For 9 films that contain arsenic, the table gives the minimum direct gap, electron affinity and ionisation energy as obtained from LDA calculations carried out with CP2K 2026.2. These calculations start from structures relaxed with PBEsol, not with the method used for the properties themselves.

```json
[
  {"crystal": "Al3In2As5(100)", "crystal structure": "Imm2", "film": "4.1 Å", "minimum direct gap (eV)": 1.744, "electron affinity (eV)": 3.774, "ionisation energy (eV)": 5.52},
  {"crystal": "In5SbAs4(11-20)", "crystal structure": "R3m", "film": "4.4 Å", "minimum direct gap (eV)": 1.565, "electron affinity (eV)": 3.777, "ionisation energy (eV)": 5.14},
  {"crystal": "GaIn2As2P(11-20)", "crystal structure": "P3m1", "film": "4.2 Å", "minimum direct gap (eV)": 1.758, "electron affinity (eV)": 3.784, "ionisation energy (eV)": 5.36},
  {"crystal": "Ga4SbAsP2(010)", "crystal structure": "Cm", "film": "4.0 Å", "minimum direct gap (eV)": 1.708, "electron affinity (eV)": 3.861, "ionisation energy (eV)": 5.37},
  {"crystal": "InAs(110)", "crystal structure": "zinc blende", "film": "8.6 Å", "minimum direct gap (eV)": 0.799, "electron affinity (eV)": 4.183, "ionisation energy (eV)": 4.98},
  {"crystal": "Al6As5P(010)", "crystal structure": "Cm", "film": "18.0 Å", "minimum direct gap (eV)": 1.476, "electron affinity (eV)": 4.491, "ionisation energy (eV)": 5.44},
  {"crystal": "In3AsP2(11-20)", "crystal structure": "P3m1", "film": "6.3 Å", "minimum direct gap (eV)": 0.769, "electron affinity (eV)": 4.792, "ionisation energy (eV)": 5.26},
  {"crystal": "Al4AsP3(11-20)", "crystal structure": "R3m", "film": "9.8 Å", "minimum direct gap (eV)": 1.085, "electron affinity (eV)": 4.847, "ionisation energy (eV)": 5.68},
  {"crystal": "Al2GaAs3(100)", "crystal structure": "I-4m2", "film": "6.0 Å", "minimum direct gap (eV)": 0.623, "electron affinity (eV)": 5.058, "ionisation energy (eV)": 5.30}
]
```

The electron affinity ranges from 3.774 eV for Al3In2As5(100) to 5.058 eV for Al2GaAs3(100). Crystals with a larger minimum direct gap tend to have a smaller electron affinity, although the trend is not without exceptions. The trend does not hold for GaIn2As2P(11-20) and Al3In2As5(100). With 1.758 eV, GaIn2As2P(11-20) has the larger minimum direct gap (against 1.744 eV for Al3In2As5(100)), but its electron affinity is larger: 3.784 eV against 3.774 eV. If we separate the 5 crystals that contain indium from the others, their mean electron affinity is 4.062 eV against 4.564 eV.